**Crystals of space group Imma that contain copper compared by density, mean nearest-neighbour distance and lattice parameter b**

These 9 crystals of space group Imma that contain copper are listed with their density, mean nearest-neighbour distance and lattice parameter b, which we calculated with PBE in VASP. The formula alone gives the mean atomic mass. It does not depend on the calculations.

| crystal | density (g/cm³) | mean nearest-neighbour distance (Å) | mean atomic mass (u) | b (Å) |
|---|---|---|---|---|
| InCuAu | 11.5 | 2.758 | 125.1 | 5.61 |
| YCoCu | 7.3 | 2.699 | 70.5 | 5.13 |
| YNiCu | 7.1 | 2.721 | 70.4 | 5.25 |
| YFeCu | 7.0 | 2.702 | 69.4 | 5.17 |
| GaInCuO4 | 6.2 | 2.040 | 44.6 | 6.35 |
| NiCu2O4 | 5.8 | 1.930 | 35.7 | 5.73 |
| MnFeCuO4 | 5.5 | 1.944 | 34.0 | 5.80 |
| AlCu | 5.5 | 2.588 | 45.3 | 7.70 |
| CuAgO4 | 4.8 | 1.954 | 39.2 | 6.17 |

As the density goes up, the mean atomic mass mostly goes up with it. Take NiCu2O4 and AlCu: the density is higher for NiCu2O4 (5.8 g/cm³ against 5.5 g/cm³), but the mean atomic mass is lower (35.7 u against 45.3 u). AlCu is less dense than NiCu2O4 despite its heavier atoms because they take up more room, 13.759 Å³ per atom against 10.168 Å³. Density is mean atomic mass divided by volume per atom, so the larger volume explains it. The density spans from CuAgO4, at 4.8 g/cm³, to InCuAu, at 11.5 g/cm³. The 4 crystals that contain oxygen have a mean density of 5.6 g/cm³. For the others it is 7.7 g/cm³.